Below are 11 crystals of space group R-3m that contain fluorine. We calculated their band gap, density and lattice parameter a with rev-vdW-DF2, using VASP 6.6.1.

| crystal | band gap (eV) | density (g/cm³) | a (Å) |
|---|---|---|---|
| Na2Co3F8 | 0.28 | 3.67 | 6.1503 |
| Co3Ag2F8 | 0.35 | 4.91 | 6.2261 |
| GeSnI2F2 | 1.07 | 5.33 | 3.9824 |
| GePbI2F2 | 1.40 | 6.16 | 4.0115 |
| Li2Ni3F8 | 1.47 | 3.86 | 5.8984 |
| BaGeI2F2 | 1.61 | 4.94 | 4.1715 |
| Li2Mn3F8 | 1.94 | 3.20 | 6.2695 |
| CdSnF4 | 2.13 | 5.69 | 4.0066 |
| SrGeI2F2 | 2.21 | 4.73 | 4.0919 |
| BaPb2C2O6F2 | 4.14 | 6.50 | 5.1988 |
| Li2Mg3F8 | 7.02 | 2.68 | 5.9252 |

Of all crystals in the table, Li2Mn3F8 has the largest lattice parameter a (6.2695 Å). GeSnI2F2 has the smallest lattice parameter a (3.9824 Å). Crystals with a larger lattice parameter a tend to have a lower density. The trend is not strict. For BaPb2C2O6F2 the lattice parameter a is 5.1988 Å, for GeSnI2F2 it is 3.9824 Å. So BaPb2C2O6F2 has the larger lattice parameter a. But the density of BaPb2C2O6F2 (6.50 g/cm³) is higher than that of GeSnI2F2 (5.33 g/cm³). Similar lattice parameter a does not mean similar density. Co3Ag2F8 has 6.2261 Å and Li2Mn3F8 has 6.2695 Å. But the density is 4.91 g/cm³ for Co3Ag2F8 and 3.20 g/cm³ for Li2Mn3F8. Split the table into two groups. The 4 crystals that contain germanium have a mean lattice parameter a of 4.0643 Å. The rest have a mean of 5.6678 Å. Whether all of these crystals can be made is not clear from these calculations. Some of them exist only on paper.